### Computed lattice parameter a, formation energy and lattice parameter b for a set of crystals of space group Fddd

Calculations with LDA, carried out in GPAW 26.7.0, gave the lattice parameter a, formation energy and lattice parameter b of 7 crystals of space group Fddd shown in the table.

| crystal | a (Å) | formation energy (eV/atom) | b (Å) |
|---|---|---|---|
| Al2Ru | 4.6686 | -0.693 | 7.926 |
| ZrSi2 | 5.0343 | -0.662 | 8.555 |
| TiSi2 | 4.7347 | -0.658 | 8.137 |
| HfSi2 | 4.9819 | -0.606 | 8.489 |
| MoSi2 | 4.5508 | -0.502 | 7.936 |
| Ga2Ru | 4.6879 | -0.452 | 8.084 |
| In2Ru | 5.1231 | 0.001 | 8.702 |

- With 5.1231 Å, In2Ru showed the largest lattice parameter a of all entries. At the other end, the lattice parameter a of MoSi2 was 4.5508 Å.
- On the whole, the lattice parameter a and the lattice parameter b rose together: crystals whose lattice parameter a was larger mostly also had a larger lattice parameter b.
- For Al2Ru and MoSi2, the relation was reversed: Al2Ru had the larger lattice parameter a (4.6686 Å, compared with 4.5508 Å), yet its lattice parameter b (7.926 Å) was smaller than that of MoSi2 (7.936 Å).
- Replacing one element by the next one down its group increased the lattice parameter a at every step: Al2Ru 4.6686 Å, Ga2Ru 4.6879 Å, In2Ru 5.1231 Å.